Basal-plane thermal expansion coefficient at 300 K, elastic constant C33, band gap and elastic constant C12 for a set of crystals that contain aluminium

For 8 crystals that contain aluminium, the table gives the basal-plane thermal expansion coefficient at 300 K, elastic constant C33, band gap and elastic constant C12 as obtained from PBEsol calculations carried out with Quantum ESPRESSO 7.5.

| crystal | basal-plane thermal expansion coefficient at 300 K (×10⁻⁶/K) | C33 (GPa) | band gap (eV) | C12 (GPa) |
|---|---|---|---|---|
| SrAlSiH (P3m1) | 7 | 59.75 | 0.417 | 42 |
| BaAlSiH (P3m1) | 7 | 64.51 | 0.613 | 33 |
| NaAlSi (P4/nmm) | 17 | 65.30 | 0.000 | 50 |
| LaAlSi (I4_1md) | 10 | 188.13 | 0.000 | 58 |
| Al2PN (R3m) | 7 | 272.00 | 0.000 | 63 |
| NbAl3 (I4/mmm) | 8 | 285.41 | 0.000 | 101 |
| ScAl2N3 (P3m1) | 3 | 372.31 | 2.864 | 116 |
| NbAlRu2 (P4/mmm) | 6 | 426.81 | 0.000 | 161 |

- Of the crystals listed, NbAlRu2 has the highest elastic constant C33, 426.81 GPa, and SrAlSiH the lowest, 59.75 GPa.
- On the whole, the elastic constant C12 is higher where the elastic constant C33 is higher.
- An exception is found in BaAlSiH and SrAlSiH, where the crystal with the higher elastic constant C33, BaAlSiH (64.51 GPa against 59.75 GPa), has the lower elastic constant C12, 33 GPa against 42 GPa.
- Taking the 4 crystals that contain silicon as one group and the rest as another, the mean elastic constant C33 comes to 94.42 GPa and 339.13 GPa.